Each row is one of 13 films with (100) faces that contain nickel. The columns hold density of states near the Fermi level and net spin moment per atom. The values come from PBE calculations run in SIESTA 5.4.2.

| crystal | crystal structure | film | DOS within 0.2 eV of the Fermi level (states/eV per atom) | net moment per atom (μB) |
|---|---|---|---|---|
| AlCoNi3Pt(100) | – | 13 Å, Al at the surface | 1.15 | 0.571 |
| Ni4Pt3(100) | C2/m | 5.3 Å | 1.87 | 0.596 |
| Ni3Pd(100) | Pmmn | 4.2 Å | 1.91 | 0.617 |
| Ni5Pd(100) | C2/m | 12.4 Å | 1.83 | 0.655 |
| Ni2Rh3(100) | C2/m | 3.8 Å | 1.93 | 0.709 |
| CoNi3PdPt(100) | – | 13 Å, Pd at the surface | 1.39 | 0.779 |
| CoNi3Pt2(100) | – | 13 Å, Pt at the surface | 1.40 | 0.784 |
| AlCo2Ni(100) | I4/mmm | 5.3 Å | 1.46 | 0.820 |
| CoNi3PtRu(100) | – | 13 Å, Ru at the surface | 1.39 | 0.840 |
| MnGaNi2(100) | I4/mmm | 5.7 Å | 0.67 | 1.095 |
| FeNi3(100) | I4/mmm | 7.1 Å | 1.10 | 1.248 |
| FeNiPt(100) | Imm2 | 6.7 Å | 0.91 | 1.384 |
| FeNi(100) | C2/m | 16.5 Å | 0.98 | 1.681 |

The net spin moment per atom ranges from 0.571 μB for AlCoNi3Pt(100) to 1.681 μB for FeNi(100). Where the density of states near the Fermi level is higher, the net spin moment per atom is usually smaller. Ni2Rh3(100) and AlCoNi3Pt(100) run against this tendency. The density of states near the Fermi level of Ni2Rh3(100) is higher, at 1.93 states/eV per atom against 1.15 states/eV per atom. Yet its net spin moment per atom is larger, at 0.709 μB against 0.571 μB. The mean net spin moment per atom is 1.438 μB for the 3 crystals that contain iron. For the remaining crystals it is 0.747 μB.